We calculate the elastic constants C33 of 6 crystals that contain aluminium with PBE, running VASP 6.6.1, and collect the results in this table. The calculations do not produce the mean atomic mass. We compute it from the formula.

| crystal | structure | C33 (GPa) | mean atomic mass (u) |
|---|---|---|---|
| ScAl2GaO6 | R3 | 325.35 | 26.5 |
| AlB2SbP2 | P3m1 | 251.56 | 38.7 |
| Al2GaIn2As5 | R3m | 114.81 | 72.8 |
| Al2Ga2Sb3As | R3m | 100.78 | 79.2 |
| Al2PtRh | P4/mmm | 304.49 | 88.0 |
| AlGa3Sb4 | P-4m2 | 71.74 | 90.4 |

- At 325.35 GPa, the elastic constant C33 of ScAl2GaO6 is the highest in the table. AlGa3Sb4 sits at the other end with 71.74 GPa.
- In most cases, a crystal whose mean atomic mass is higher has a lower elastic constant C33.
- Compare Al2PtRh with Al2GaIn2As5: Al2PtRh has a higher mean atomic mass (88.0 u against 72.8 u), and still its elastic constant C33 is higher (304.49 GPa against 114.81 GPa).
- The 3 crystals that contain antimony have a mean elastic constant C33 of 141.36 GPa. The others average 248.22 GPa.

These calculations do not show whether all of these crystals can be made, and some exist only on paper.